We report the defect formation energy and maximum shift of a host atom of 6 point defects in crystals that contain gallium. All values were computed with rev-vdW-DF2 in Quantum ESPRESSO 7.5.

```
crystal     crystal structure                                                                         defect  defect formation energy (eV)  max. shift of a host atom (Å)
GaIn3Se2S2                R3m  In-on-Ga antisite, +2.4% biaxial strain in the (0001) plane, cell of 32 atoms                          −0.1                            0.1
GaGe2SbTe5               P3m1                                            Ge-on-Sb antisite, cell of 36 atoms                           0.1                            0.2
GaInSe2                  P3m1                                     Se vacancy (site 4 of 4), cell of 31 atoms                           2.8                            0.3
Ga2TeSe                 P-6m2                                                   Te vacancy, cell of 31 atoms                           2.2                            0.3
GaCCl                   P-3m1                                               H interstitial, cell of 25 atoms                           0.5                            0.6
GaBS2                   P-6m2                                                   Ga vacancy, cell of 31 atoms                           3.1                            1.1
```

- Among these crystals, the defect formation energy is highest for the Ga vacancy in GaBS2 (3.1 eV). It is lowest for the In-on-Ga antisite in GaIn3Se2S2 (−0.1 eV).
- We observe a positive trend between the defect formation energy and the maximum shift of a host atom. Exceptions may occur.
- The Se vacancy in GaInSe2 and the H interstitial in GaCCl form an exception. The Se vacancy in GaInSe2 leads in defect formation energy, with 2.8 eV against 0.5 eV. Its maximum shift of a host atom is smaller nonetheless, with 0.3 Å against 0.6 Å.

The pure elements serve as the source and sink of atoms for each defect energy. All defects are neutral.